We calculated the elastic constant C13, elastic constant C44, elastic constant C12 and mean nearest-neighbour distance of 13 crystals of space group P-3m1 using MACE-MPA-0 as implemented in MACE 0.3.16. The table below collects the values.

| crystal | C13 (GPa) | C44 (GPa) | C12 (GPa) | mean nearest-neighbour distance (Å) |
|---|---|---|---|---|
| CsRbCl2 | 7.39 | 7.1 | 12 | 3.39 |
| Li6I3N | 12.34 | 19.3 | 20 | 2.50 |
| CoCu | 87.11 | 49.0 | 136 | 2.48 |
| Mn6Fe3Si2Ge | 41.89 | 62.2 | 69 | 2.43 |
| Mn3Ga2Co6Si | 81.97 | 85.4 | 114 | 2.42 |
| Nb3CS2 | 122.08 | 54.8 | 103 | 2.40 |
| LaSc2N3 | 96.49 | 107.9 | 88 | 2.35 |
| MgCu2SiSe4 | 37.23 | 5.0 | 24 | 2.35 |
| Zr2Hf2CN3 | 119.35 | 104.1 | 151 | 2.30 |
| TiNb2CN2 | 219.12 | 172.3 | 209 | 2.16 |
| Li2SnN2 | 47.19 | 73.0 | 81 | 2.12 |
| Ti5NbN6 | 178.77 | 195.1 | 142 | 2.12 |
| SrHfAl2O6 | 128.42 | 97.7 | 109 | 1.93 |

Crystals with a higher elastic constant C13 mostly had a smaller mean nearest-neighbour distance. A counterexample came from Nb3CS2 and Li2SnN2: with 122.08 GPa the elastic constant C13 of Nb3CS2 was higher than the 47.19 GPa of Li2SnN2, but its mean nearest-neighbour distance of 2.40 Å was larger than 2.12 Å. At one end of the range was CsRbCl2, with a mean nearest-neighbour distance of 3.39 Å. At the other was SrHfAl2O6, with 1.93 Å.